## Densities of states near the Fermi level for a set of crystals of space group Cm

For 12 crystals of space group Cm we calculated the densities of states near the Fermi level with AM05, using VASP, and collected the results in the table below. Before these calculations, all structures had been relaxed with PBEsol. The mean atomic mass in the table is not a result of the calculations. It follows directly from the formula.

\begin{tabular}{lrr}
\hline
crystal & DOS within 0.2 eV of the Fermi level (states/eV per atom) & mean atomic mass (u) \\
\hline
Au3Sn2Sb2 & 0.405 & 153.12 \\
Pd3Sn2Sb2 & 0.359 & 114.31 \\
Cu3Sn2Sb2 & 0.372 & 95.94 \\
Ni3Sn2Sb2 & 0.409 & 93.86 \\
W2MoSi4Ge2 & 0.119 & 80.14 \\
TaVH & 0.620 & 77.63 \\
CrWN2 & 0.555 & 65.96 \\
TaCrN2 & 0.650 & 65.24 \\
Ge7C & 0.075 & 65.05 \\
AlGa & 0.383 & 48.35 \\
CrMoN2 & 0.533 & 43.99 \\
Si7C & 0.102 & 26.08 \\
\hline
\end{tabular}

The highest density of states near the Fermi level here is that of TaCrN2, 0.650 states/eV per atom, and the lowest is that of Ge7C, 0.075 states/eV per atom. Sorting by density of states near the Fermi level does not put the crystals in any recognisable order of mean atomic mass. Au3Sn2Sb2 (0.405 states/eV per atom) and Ni3Sn2Sb2 (0.409 states/eV per atom) are close in density of states near the Fermi level, but their mean atomic masses differ clearly, at 153.12 u and 93.86 u. On average, the density of states near the Fermi level is 0.579 states/eV per atom for the 3 crystals that contain chromium, and 0.316 states/eV per atom for the rest.